**Summary of lattice parameter a and density in crystals of space group I4/mmm that contain cobalt**

The table lists the lattice parameter a and density of 13 crystals of space group I4/mmm that contain cobalt, calculated with r2SCAN in GPAW 26.7.0. The mean atomic mass is not a calculated result but follows from the formula.

```
crystal   a (Å)  mean atomic mass (u)  density (g/cm³)
KCo2As2    3.74                 61.36            5.314
Al2Co      3.02                 37.63            4.968
AlGa2Co3   4.02                 57.20            8.259
BaCo2As2   3.99                 81.01            6.783
CsCo2As2   3.78                 80.12            6.168
Co2PtSi6   3.78                 53.50            6.526
K2CoF4     4.06                 30.45            3.322
SrCo2As2   4.00                 71.07            6.492
FeCo2Pd    3.67                 70.03            9.398
RbCo2As2   3.76                 70.64            5.786
ZrCo2Si2   3.73                 53.05            6.593
Co2NiSi6   3.78                 38.34            5.011
CoNi2Si6   3.78                 38.31            4.968
```

In this set, the lattice parameter a is largest for K2CoF4 (4.06 Å) and smallest for Al2Co (3.02 Å). In this table, mean atomic mass and lattice parameter a show no clear relation. Down the group, the lattice parameter a rises at every step: KCo2As2 3.74 Å, RbCo2As2 3.76 Å, CsCo2As2 3.78 Å.